### Band gaps of crystals of space group P-6m2 from calculation

The following table gives the band gaps for 14 crystals of space group P-6m2. These values come from HSE06@PBE calculations carried out in GPAW 26.7.0. Prior to these calculations, the structures were relaxed with PBEsol. The mean atomic mass is not a calculated result but follows directly from the chemical formula. Some of these crystals exist only on paper, and calculations of this kind cannot show whether all of them can be made.

| crystal | mean atomic mass (u) | band gap (eV) |
|---|---|---|
| RbSr2AsI2 | 98.24 | 1.512 |
| SnSiO4 | 35.13 | 4.691 |
| SiGeO4 | 27.45 | 5.825 |
| Y2GaInS6 | 55.47 | 1.316 |
| YAlN2 | 35.98 | 1.517 |
| Mg3ZnS4 | 33.32 | 2.666 |
| Mg3ZnO4 | 25.29 | 4.150 |
| Ca4As2Se | 55.59 | 1.783 |
| GaInBi2O6 | 69.85 | 2.321 |
| BaLiBi | 117.75 | 0.923 |
| Mg3ZnSe4 | 56.77 | 1.566 |
| SiSn | 73.40 | 0.744 |
| GaInBi2S6 | 79.49 | 0.908 |
| Na2Be3S4 | 22.36 | 3.462 |

The largest band gap in the set belongs to SiGeO4, at 5.825 eV, while SiSn has the smallest band gap, at 0.744 eV. Crystals with a larger band gap tend to have a lower mean atomic mass.

Compared with Y2GaInS6, GaInBi2O6 has a larger band gap (2.321 eV against 1.316 eV) but a higher mean atomic mass (69.85 u against 55.47 u), contrary to the trend. In the series Mg3ZnO4 4.150 eV, Mg3ZnS4 2.666 eV, Mg3ZnSe4 1.566 eV, the band gap falls at each step down the group.